Using GPAW and HSE06@PBE, we calculated the minimum direct gaps for 8 crystals of four elements, and the table shows the results. For the geometry, an earlier relaxation with PBEsol was used. The mean atomic mass is simply worked out from the formula, not calculated like the other properties.

```
crystal     structure  mean atomic mass (u)  minimum direct gap (eV)
RbNaPtI6        F-43m                 118.3                     0.90
In2Au2S3O3         C2                  76.8                     1.60
MgZnHgS3         P3m1                  64.4                     1.92
Zn6TeSe3S2         Cm                  68.4                     2.07
YAuSO            P3m1                  83.5                     2.43
Sr2ZrPbO6        Pmm2                  57.0                     2.82
SrLaAlO4         I4mm                  45.4                     5.21
CsNaSeO4        P-3m1                  42.7                     5.42
```

Of all the crystals here, CsNaSeO4 has the largest minimum direct gap (5.42 eV) and RbNaPtI6 the smallest (0.90 eV). There is a clear tendency here for a higher mean atomic mass to come with a smaller minimum direct gap. Compare YAuSO with MgZnHgS3. YAuSO has a higher mean atomic mass, 83.5 u against 64.4 u, and still its minimum direct gap, at 2.43 eV, is larger than that of MgZnHgS3, at 1.92 eV. On average, the minimum direct gap is 3.50 eV for the 5 crystals that contain oxygen and 1.63 eV for the others.